# Lattice parameter c and lattice parameter b for crystals of space group Cmcm that contain boron

The following table gives lattice parameter c and lattice parameter b for 6 crystals of space group Cmcm that contain boron. These are calculated values, obtained with CP2K 2026.2 at the PBEsol level.

```
crystal  c (Å)  b (Å)
NbB      3.164  8.733
TaB      3.145  8.652
WB       3.086  8.431
MoB      3.079  8.490
NiB      2.971  7.313
CrB      2.895  7.780
```

Of the crystals listed, NbB has the largest lattice parameter c (3.164 Å) and CrB the smallest (2.895 Å). A larger lattice parameter c tends to go with a larger lattice parameter b, although not in every case. Compare WB with MoB: lattice parameter c 3.086 Å against 3.079 Å, lattice parameter b 8.431 Å against 8.490 Å. Here the larger lattice parameter c comes with a smaller lattice parameter b, contrary to the tendency. Down one group of the periodic table, the lattice parameter c climbs step by step: CrB 2.895 Å, MoB 3.079 Å, WB 3.086 Å.